Computed density and volume per atom of selected crystals that contain germanium

The following table summarises the density and volume per atom of 18 crystals that contain germanium, each calculated with optB88-vdW as implemented in SIESTA.

```
crystal               density (g/cm³)  volume per atom (Å³)
Mg2ZrGeN4 (Cm)                  3.541                15.738
Si3Ge4Pb2C (Cm)                 5.913                22.501
Sc2GeTe4 (I-4m2)                5.362                29.773
GeSn3O8 (Cm)                    5.478                14.065
SiGeO4 (P-3m1)                  2.322                19.629
Mg4SiGe (P4/mmm)                2.500                21.914
Ti3Ni3SiGe2 (P-6)               6.569                13.847
Ge3Sn3N8 (Imm2)                 6.546                12.431
Pt4Si3Ge (P2_1)                11.998                16.215
MoGe (P6/mmm)                   7.529                18.591
MgGe2SnO5 (P3m1)                4.532                14.994
Si4GeC3 (Cm)                    3.517                13.044
Ge3SnS4 (Pm)                    4.173                23.122
La6GaIn8Ge (I4/m)               6.774                29.021
NiPdPt2Ge4 (Pm)                10.710                16.393
HfTiSiGe (P2_1/m)               8.035                16.899
Mg2Ge (antifluorite)            3.040                22.077
NiPt3Si2Ge2 (Pm)               11.133                15.761
```

The density does not follow the volume per atom in any obvious way here. Density equals mean atomic mass over volume per atom. If these are given in u and Å³, the factor 1.6605 converts the ratio to g/cm³. Averaged over the 3 crystals that contain platinum, the density is 11.280 g/cm³. For the others, the mean is 5.055 g/cm³.